UPET calculations at the PET-OMat-S level gave the Debye temperature, maximum zone-centre phonon frequency without LO shift and elastic constant C12 of 18 crystals of four elements shown in the table.

| crystal | structure | elastic Debye temperature (K) | max. phonon at Γ, no LO shift (cm⁻¹) | C12 (GPa) |
|---|---|---|---|---|
| Cd3HgTe2Se2 | P3m1 | 159.44 | 174 | 31.02 |
| GaIn2AuSb4 | R3m | 143.37 | 194 | 31.05 |
| Na4SrSe2I2 | P4/mmm | 140.08 | 245 | 15.16 |
| AlAgRhRu | F-43m | 312.42 | 255 | 161.43 |
| TaMnAlRh | F-43m | 453.43 | 303 | 127.79 |
| Mg4Hg2SeS5 | P3m1 | 232.11 | 368 | 42.88 |
| TiCoRu3Si10 | R3m | 415.45 | 379 | 134.26 |
| AlGa2SbP2 | I-4m2 | 348.16 | 400 | 25.02 |
| Zr3Ti3SiGe2 | P-62m | 425.42 | 429 | 85.12 |
| TaMn6Al3As3 | P-6m2 | 480.89 | 434 | 94.99 |
| ZrCoRuSi2 | I-4m2 | 482.35 | 490 | 130.99 |
| LaTi2SbO6 | R3 | 398.45 | 560 | 109.23 |
| Li3Fe3PtO8 | R-3m | 448.29 | 576 | 80.13 |
| HfTaSiC | R3m | 266.57 | 627 | 122.31 |
| HfZnFe2O6 | R3 | 471.51 | 655 | 146.55 |
| Ba2TaAlO6 | P4/mmm | 518.82 | 677 | 94.79 |
| Ta2W4CN5 | P3m1 | 566.54 | 681 | 261.18 |
| ScInB2O6 | R-3 | 617.89 | 1193 | 117.15 |

- For most crystals in the table, a higher Debye temperature corresponds to a higher maximum zone-centre phonon frequency without LO shift.
- The trend is broken by TaMnAlRh and HfTaSiC. With 453.43 K, TaMnAlRh has a higher Debye temperature than HfTaSiC with 266.57 K, but the maximum zone-centre phonon frequency without LO shift of TaMnAlRh (303 cm⁻¹) is lower than that of HfTaSiC (627 cm⁻¹).
- The 3 crystals that contain selenium have a mean Debye temperature of 177.21 K. For the others, the mean is 423.30 K.